# Calculated density and volume per atom for crystals of three elements

The table lists density and volume per atom for 15 crystals of three elements. All values were calculated with PBE in VASP 6.6.1.

| crystal | density (g/cm³) | volume per atom (Å³) |
|---|---|---|
| Zn3Pt3Sn2 (Pmm2) | 11.822 | 17.887 |
| CoWSi4 (P4/mmm) | 6.914 | 14.215 |
| CoNiPd2 (Pmm2) | 10.318 | 13.297 |
| CaPbSe2 (P4/mmm) | 5.914 | 28.445 |
| BeSiAs2 (R3m) | 4.005 | 19.377 |
| Ti3VO8 (P2/m) | 4.232 | 10.547 |
| Ga2InN3 (Cmc2_1) | 6.288 | 13.041 |
| Ni3P2Cl2 (C2/m) | 4.775 | 15.349 |
| Li2Au3Cl6 (C2/m) | 4.970 | 24.831 |
| LaLuO3 (P-3m1) | 8.238 | 14.589 |
| Zr3TiN4 (Cmmm) | 6.782 | 11.555 |
| Si4GeSn3 (Pmm2) | 4.295 | 26.153 |
| Ti2InC (P6_3/mmc) | 6.073 | 15.213 |
| Nb2CN (Pnnm) | 8.030 | 10.951 |
| Mg3ZnO4 (Imma) | 4.310 | 9.742 |

The volume per atom ranges from 9.742 Å³ for Mg3ZnO4 to 28.445 Å³ for CaPbSe2. Knowing the density of a crystal here does not help to guess its volume per atom.

To get the density, divide the mean atomic mass by the volume per atom. In u and Å³, the result times 1.6605 is the density in g/cm³. Consider the 3 crystals that contain oxygen. On average their volume per atom is 11.626 Å³. The remaining crystals average 17.526 Å³.